This table contains densities of states near the Fermi level of 13 crystals that contain nickel. The values come from LAK calculations run in VASP. The geometries were taken from a previous relaxation with PBE. The mean atomic mass is not a calculated result. It follows from the chemical formula.

<table>
<tr><th>crystal</th><th>structure</th><th>DOS within 0.2 eV of the Fermi level (states/eV per atom)</th><th>mean atomic mass (u)</th></tr>
<tr><td>NiGe</td><td>Pnma</td><td>0.30</td><td>65.7</td></tr>
<tr><td>YNi2P2</td><td>I4/mmm</td><td>0.30</td><td>53.6</td></tr>
<tr><td>NiPdSi2</td><td>P2_1/m</td><td>0.33</td><td>55.3</td></tr>
<tr><td>NiCu7</td><td>Cmmm</td><td>0.35</td><td>62.9</td></tr>
<tr><td>LiNiSn2</td><td>P-3m1</td><td>0.43</td><td>75.8</td></tr>
<tr><td>Ni2Pt2SiGe</td><td>P-6m2</td><td>0.55</td><td>101.4</td></tr>
<tr><td>HfNi5</td><td>F-43m</td><td>0.56</td><td>78.7</td></tr>
<tr><td>NiPdP</td><td>P-62m</td><td>0.59</td><td>65.4</td></tr>
<tr><td>Ni3Sn</td><td>Fm-3m</td><td>0.71</td><td>73.7</td></tr>
<tr><td>Ni3Sb</td><td>Pmmn</td><td>0.73</td><td>74.5</td></tr>
<tr><td>AlNiWMo</td><td>F-43m</td><td>0.77</td><td>91.4</td></tr>
<tr><td>NdNi2Ge2</td><td>I4/mmm</td><td>0.85</td><td>81.4</td></tr>
<tr><td>NiRu</td><td>P4/mmm</td><td>1.18</td><td>79.9</td></tr>
</table>

Similar mean atomic mass does not imply similar density of states near the Fermi level: HfNi5 (78.7 u, 0.56 states/eV per atom) and NiRu (79.9 u, 1.18 states/eV per atom) are an example. Crystals with a higher mean atomic mass tend to have a higher density of states near the Fermi level as well. The tendency does not hold for Ni2Pt2SiGe compared with Ni3Sb. With mean atomic mass values of 101.4 u and 74.5 u, their densities of states near the Fermi level are 0.55 states/eV per atom and 0.73 states/eV per atom, so the density of states near the Fermi level of Ni2Pt2SiGe is lower. The comparison of LiNiSn2 with NiPdP runs against the tendency too: mean atomic mass is 75.8 u for LiNiSn2 and 65.4 u for NiPdP, so LiNiSn2 has the higher mean atomic mass, but density of states near the Fermi level is 0.43 states/eV per atom for LiNiSn2 and 0.59 states/eV per atom for NiPdP, which makes it lower for LiNiSn2.